For 11 nickel-doped crystals that contain silicon, the table gives the substitution energy and change in volume per atom as MACE-MPA-0 calculations in MACE yield them.

| crystal | crystal structure | defect | substitution energy (eV) | change in volume (%) |
|---|---|---|---|---|
| CoSi2 | fluorite | Ni-doped, cell of 24 atoms | 0.147 | 0.287 |
| HfCo2Si2 | I4/mmm | Ni-doped, cell of 25 atoms | −0.009 | 0.118 |
| TaSi2 | P6_422 | Ni-doped, cell of 27 atoms | 0.400 | −0.069 |
| TiTaSi4 | C2/m | Ni-doped, cell of 36 atoms | 0.004 | −0.161 |
| Pd2SiGe | Pmc2_1 | Ni-doped, cell of 32 atoms | 0.949 | −0.219 |
| W4Si7Ge | Amm2 | Ni-doped, cell of 36 atoms | 0.774 | −0.319 |
| FeCo2Si | Heusler | Ni-doped, cell of 32 atoms | 0.224 | −0.342 |
| WSi2 | I4/mmm | Ni-doped, cell of 27 atoms | 0.791 | −0.563 |
| IrRuSi2 | P4/mmm | Ni-doped, cell of 32 atoms | 0.356 | −0.670 |
| Mg2PtSi | P6_3/mmc | Ni-doped, cell of 32 atoms | 1.421 | −0.819 |
| FePdSi4 | R-3m | Ni-doped, cell of 24 atoms | −0.483 | −2.188 |

At the top of the range in substitution energy stands Ni-doped Mg2PtSi with 1.421 eV. At the bottom stands Ni-doped FePdSi4 with −0.483 eV. In this set, the change in volume per atom does not follow the substitution energy in any recognizable way. The calculations treat the defects as neutral and take the pure elements as the source and sink of exchanged atoms.